Point defects in crystals that contain boron: change in volume per atom and distance to the site's neighbours

Below are 9 point defects in crystals that contain boron. For each one the table gives the change in volume per atom and distance to the site's neighbours, as calculated with r2SCAN in VASP.

<table>
<tr><th>crystal</th><th>crystal structure</th><th>defect</th><th>change in volume (%)</th><th>mean distance to neighbours (Å)</th></tr>
<tr><td>SrB6</td><td>Pm-3m</td><td>La-doped, cell of 56 atoms</td><td>-0.490</td><td>3.0726</td></tr>
<tr><td>GaB2As3</td><td>P3m1</td><td>Cd-doped, cell of 48 atoms</td><td>2.814</td><td>2.4736</td></tr>
<tr><td>TaB2</td><td>P6/mmm</td><td>Nb-doped, cell of 24 atoms</td><td>0.120</td><td>2.4399</td></tr>
<tr><td>NbB2</td><td>P6/mmm</td><td>Mo-doped, cell of 24 atoms</td><td>-0.695</td><td>2.4311</td></tr>
<tr><td>Ga5BP6</td><td>P3m1</td><td>Si-doped, cell of 36 atoms</td><td>0.311</td><td>2.3432</td></tr>
<tr><td>InB2As2P</td><td>P3m1</td><td>Zn-doped, cell of 24 atoms</td><td>3.379</td><td>2.3403</td></tr>
<tr><td>V5SiB2</td><td>I4/mcm</td><td>25% Cl</td><td>3.251</td><td>2.3001</td></tr>
<tr><td>LaRh3B</td><td>Pm-3m</td><td>P-doped, cell of 40 atoms</td><td>1.954</td><td>2.2372</td></tr>
<tr><td>B3PN2</td><td>Cmc2_1</td><td>16.7% Si</td><td>8.124</td><td>1.9037</td></tr>
</table>

Crystals with a larger distance to the site's neighbours tend to have a smaller change in volume per atom, though there are exceptions. Exceptions exist. Take Cd-doped GaB2As3: its distance to the site's neighbours, 2.4736 Å, is larger than that of Mo-doped NbB2, 2.4311 Å. Yet its change in volume per atom, 2.814 %, is larger than that of Mo-doped NbB2, -0.695 %. The 3 crystals that contain phosphorus have a mean change in volume per atom of 3.938 %. The rest average 1.159 %.